The table lists Young's modulus, mean nearest-neighbour distance and bulk modulus for 15 crystals of space group Cm, calculated with PBEsol in VASP 6.6.1.

```
crystal      Young's modulus (GPa)  mean nearest-neighbour distance (Å)  bulk modulus (GPa)
YSc4InN6                       322                                 2.24               196.1
NaLiSi4N6                      286                                 1.80               174.3
Al4PN3                         198                                 1.96               151.1
Sc5AlN6                        190                                 2.07               173.6
MgGeO3                         149                                 1.83               124.4
In2SiGeO7                      138                                 1.76               132.5
Al4AsP3                        113                                 2.38                83.1
Al3SbAsP                        94                                 2.44                69.2
Al6Sb2As3P                      91                                 2.46                66.8
Na4SiGeO6                       80                                 1.88                60.7
ZnCdSe2                         54                                 2.49                57.4
GaAgHg2SeS3                     48                                 2.40                61.5
Cd4SeS3                         45                                 2.54                58.9
Mg2ZnHgSe4                      44                                 2.52                51.8
Cd2TeSe                         38                                 2.69                45.7
```

- The bulk modulus spans from 45.7 GPa for Cd2TeSe to 196.1 GPa for YSc4InN6.
- A higher Young's modulus mostly goes with a higher bulk modulus.
- This does not hold for Al4PN3 and Sc5AlN6. Although Al4PN3 has the higher Young's modulus (198 GPa against 190 GPa), its bulk modulus of 151.1 GPa is lower than the 173.6 GPa of Sc5AlN6.
- For the 4 entries that contain nitrogen, the mean bulk modulus comes to 173.8 GPa, compared with 73.8 GPa for the rest.